The table lists 11 films with (100) faces that contain boron together with their density of states near the Fermi level, work function, mean nearest-neighbour distance and surface energy, as calculated with r2SCAN in the unnamed plane-wave code.

| crystal | crystal structure | film | DOS within 0.2 eV of the Fermi level (states/eV per atom) | work function (eV) | mean nearest-neighbour distance (Å) | surface energy (J/m²) |
|---|---|---|---|---|---|---|
| AlBP2(100) | C2/m | 11.8 Å | 0.252 | 5.342 | 2.01 | 0.86 |
| RuB2(100) | Pmmn | 10.0 Å | 0.266 | 5.003 | 1.90 | 2.72 |
| VCoB2(100) | I-4m2 | 4.4 Å | 0.779 | 4.606 | 1.93 | 3.91 |
| Ni2B(100) | I4/mcm | 7.4 Å | 0.663 | 4.376 | 2.00 | 2.95 |
| ZrCoBC(100) | P4/nmm | 10.1 Å | 0.433 | 4.370 | 1.83 | 3.05 |
| LuNi2B2C(100) | I4/mmm | 5.2 Å | 0.541 | 4.246 | 1.82 | 2.55 |
| YNi2B2C(100) | I4/mmm | 5.3 Å | 0.491 | 4.057 | 1.82 | 2.39 |
| ScNbB2(100) | Pmn2_1 | 9.5 Å | 0.497 | 3.484 | 2.07 | 2.55 |
| LaBC(100) | I4mm | 6.0 Å | 0.336 | 3.385 | 1.77 | 1.30 |
| LaNiBP(100) | P4/nmm | 12.1 Å | 0.329 | 3.258 | 2.17 | 1.13 |
| Ti2BC(100) | P2_1/m | 13.1 Å | 0.276 | 3.122 | 2.01 | 1.72 |

As a rough rule here, the higher the density of states near the Fermi level, the higher the surface energy. A case that breaks the pattern is LuNi2B2C(100) next to ZrCoBC(100). Its density of states near the Fermi level is higher, 0.541 states/eV per atom compared with 0.433 states/eV per atom, and still its surface energy is lower, 2.55 J/m² compared with 3.05 J/m².